We calculated net spin moment per atom and volume per atom for 6 crystals of three elements with r2SCAN, running the unnamed code. The values follow.

| crystal | net moment per atom (μB) | volume per atom (Å³) |
|---|---|---|
| In4Co7Au (P2/m) | 0.83 | 14.38 |
| Tl2OsBr6 (Fm-3m) | 0.22 | 30.39 |
| Al2Ni3Pt3 (Fmmm) | 0.23 | 13.01 |
| ZnFeCo2 (Heusler) | 1.38 | 11.38 |
| In2FeF4 (I4/mmm) | 0.57 | 16.71 |
| FeNiPd2 (P4/mmm) | 1.21 | 13.27 |

The volume per atom is largest for Tl2OsBr6 and smallest for ZnFeCo2. Where the volume per atom is larger, the net spin moment per atom is mostly smaller. The tendency fails for In4Co7Au and Al2Ni3Pt3: volume per atom 14.38 Å³ against 13.01 Å³, net spin moment per atom 0.83 μB against 0.23 μB. The crystal with the larger volume per atom, In4Co7Au, has the larger net spin moment per atom.